Using PBEsol in GPAW 26.7.0, we computed the substitution energy and maximum gap near the Fermi level of 17 point defects in crystals that contain tin. The table summarizes these results.

```
crystal,crystal structure,defect,substitution energy (eV),max. gap near the Fermi level (eV)
Ba3ZrSn2O9,P4/mmm,"N-doped, cell of 30 atoms",5.078,0.5
HfSnS4,Imma,"In-doped, cell of 24 atoms",3.991,0.4
SrSnO3,Imma,"Bi-doped, cell of 30 atoms",2.766,1.1
BaSnO3,cubic perovskite,"In-doped, cell of 40 atoms",2.169,1.1
Ba2ZrSnO6,P4/mmm,"Sc-doped, cell of 30 atoms",1.740,1.8
Sn3PbO4,–,"Sb-doped, sheet, cell of 32 atoms",1.699,2.6
Nb4Co4Sn3Pb,P-43m,"Bi-doped, cell of 24 atoms",1.327,0.9
Cd2GeSnO6,R3,"Sb-doped, cell of 40 atoms",1.050,0.5
Si3Ge4Sn,I2_12_12_1,"B-doped, cell of 32 atoms",0.850,0.2
ZnSnP2,I-42d,"Nb-doped, cell of 32 atoms",0.808,0.4
CdSnF6,R-3,"Ga-doped, cell of 32 atoms",0.140,3.3
Zn2Sn3O8,P6_3mc,"In-doped, cell of 26 atoms",0.084,1.1
Si6Ge5Sn,P3m1,"P-doped, cell of 36 atoms",-0.112,0.4
K2SnCl6,P2_1/c,"Cs-doped, cell of 36 atoms",-0.179,2.7
Ag2SnPbSe4,I-4,"In-doped, cell of 32 atoms",-0.235,0.3
Cu2ZnSnS4,I-4,"Li-doped, cell of 32 atoms",-0.490,0.3
Si2SnN4,Cc,"O-doped, cell of 28 atoms",-1.103,1.0
```

- Knowing the substitution energy of a crystal here does not indicate its maximum gap near the Fermi level in any clear way.
- Averaged over the 3 crystals that contain barium, the substitution energy is 2.996 eV. The other crystals give a mean of 0.757 eV.
- N-doped Ba3ZrSn2O9 has the highest substitution energy in the table, at 5.078 eV. O-doped Si2SnN4 has the lowest, at -1.103 eV.

Each defect is neutral. Its energy is computed for atoms exchanged with the pure elements.